# Exercise: transverse speed of sound, shear modulus and mean nearest-neighbour distance of crystals of three elements

The table lists 8 crystals of three elements together with their transverse speed of sound, shear modulus and mean nearest-neighbour distance. All values were calculated with PET-OMat-S in UPET.

| crystal | transverse speed of sound (km/s) | shear modulus (GPa) | mean nearest-neighbour distance (Å) |
|---|---|---|---|
| CoNiCu2 (Pmm2) | 2.7 | 67.40 | 2.48 |
| CrW2O9 (Cmmm) | 4.1 | 86.00 | 1.91 |
| Al2InP3 (Cmc2_1) | 3.6 | 41.03 | 2.41 |
| Ga3InN4 (P3m1) | 3.7 | 86.27 | 1.98 |
| Ga3B2N5 (I-4m2) | 5.1 | 140.26 | 1.77 |
| AlIn5P6 (Pm) | 2.8 | 33.10 | 2.51 |
| CaRu4Sb12 (Im-3) | 2.3 | 38.86 | 2.69 |
| MgZnTe2 (P-4m2) | 1.9 | 16.24 | 2.72 |

Next we compare the shear modulus with the mean nearest-neighbour distance. Crystals with a higher shear modulus mostly have a smaller mean nearest-neighbour distance. CoNiCu2 and Al2InP3 run against this tendency. Although CoNiCu2 has the higher shear modulus (67.40 GPa, compared with 41.03 GPa for Al2InP3), its mean nearest-neighbour distance of 2.48 Å is larger than the 2.41 Å of Al2InP3. The shear modulus ranges from 16.24 GPa for MgZnTe2 to 140.26 GPa for Ga3B2N5. So Ga3B2N5 has the highest value, and MgZnTe2 has the lowest.